**Table of films with (110) faces with density of states near the Fermi level and work function**

For 6 films with (110) faces I calculated the density of states near the Fermi level and work function with vdW-DF2, using SIESTA, and collected the results in the table below. Before these calculations, the structures had been relaxed with a different method, PBE.

| crystal | crystal structure | film | DOS within 0.2 eV of the Fermi level (states/eV per atom) | work function (eV) |
|---|---|---|---|---|
| TiC(110) | rock salt | 15.3 Å | 0.33 | 4.021 |
| TaReSi4(110) | C2/m | 9.0 Å | 0.42 | 4.891 |
| ZnNi(110) | P4/mmm | 7.7 Å | 0.46 | 4.357 |
| NaTl(110) | CsCl type | 13.6 Å | 0.61 | 2.753 |
| TiCo(110) | CsCl type | 12.7 Å | 0.86 | 3.745 |
| FeNi(110) | P4/mmm | 3.6 Å | 1.03 | 4.374 |

If you sort by work function, TaReSi4(110) comes out on top with 4.891 eV and NaTl(110) at the bottom with 2.753 eV. In this table I can't see any clear relation between density of states near the Fermi level and work function.